Comparing volume per atom and density in crystals that contain hafnium

Let me start with what is in the table: 11 crystals that contain hafnium and their volume per atom and density, each value from an unnamed-code calculation with PBE.

```
crystal	structure	volume per atom (Å³)	density (g/cm³)
Hf4Al3Cl	P-6m2	29.2	5.90
ZrHfS3	Immm	25.1	4.85
Hf4Cl3	I4/mmm	23.9	8.14
Hf6F	P-31m	20.2	12.77
Hf2C	P6/mmm	19.6	10.43
Hf4C	P2/m	19.2	12.58
Hf2B	antifluorite	16.8	12.11
Hf2B	I4/mmm	16.4	12.45
Hf3C4	P1	14.3	9.69
HfC5	Pmmm	14.2	4.64
HfO3	P2_1/m	13.0	7.24
```

Sorting these crystals by density tells us nothing clear about their volume per atom. Here the relation is simple. Density equals mean atomic mass over volume per atom, and with u and Å³ the factor 1.6605 converts the result to g/cm³. If we look down the volume per atom column, Hf4Al3Cl has the largest volume per atom, 29.2 Å³, while HfO3 has the smallest volume per atom, 13.0 Å³.